### Band gaps of crystals that contain indium

The following table gathers 10 crystals that contain indium, together with their band gaps as calculated at the PBE level in FLEUR. Before these calculations, all structures were relaxed with a different method, PBEsol. The column with the mean atomic mass is derived from the formula and does not come from the calculations.

```
crystal     structure  band gap (eV)  mean atomic mass (u)
LiZnInS2        I-4m2          1.455                    50
InRu        CsCl type          0.000                   108
Eu3In4Ni4       I-43m          0.000                   105
InSn             R-3m          0.000                   117
InAuPdSb         P3m1          0.000                   135
Sc2Al2InN5        R3m          1.266                    33
ScGaIn2N4        R-3m          1.256                    50
AlIn2AsP2        P3m1          0.704                    66
GaIn3Te4         I422          0.000                   116
YInN2              Cm          1.230                    58
```

On the whole, the band gap falls as the mean atomic mass rises: where the mean atomic mass is higher, the band gap is usually smaller. You can see an exception in LiZnInS2 and Sc2Al2InN5: LiZnInS2 has the higher mean atomic mass of the two, 50 u compared with 33 u, and still its band gap (1.455 eV) is larger than that of Sc2Al2InN5 (1.266 eV). For the 3 crystals in the table that contain nitrogen, the band gap averages 1.251 eV. The other crystals have a mean band gap of 0.308 eV.